This file covers 6 crystals with the rock-salt structure. Their Debye temperature and maximum zone-centre phonon frequency without LO shift are results of calculations with GFN1-xTB in tblite 0.8.0, not measured values. The mean atomic mass is not a calculated result. It follows directly from the chemical formula.

| crystal | elastic Debye temperature (K) | max. phonon at Γ, no LO shift (cm⁻¹) | mean atomic mass (u) |
|---|---|---|---|
| AgBr | 152.25 | 65 | 93.89 |
| InP | 353.46 | 237 | 72.90 |
| AgCl | 154.88 | 126 | 71.66 |
| SiGe | 385.55 | 167 | 50.36 |
| VC | 707.00 | 434 | 31.48 |
| TiC | 816.18 | 379 | 29.94 |

Across the table, the Debye temperature mostly falls as the mean atomic mass rises, though not in every case. One case that departs from this is InP, whose mean atomic mass of 72.90 u exceeds the 71.66 u of AgCl, while its Debye temperature of 353.46 K is higher than the 154.88 K of AgCl. TiC shows the highest Debye temperature in the set, 816.18 K, while AgBr shows the lowest, 152.25 K.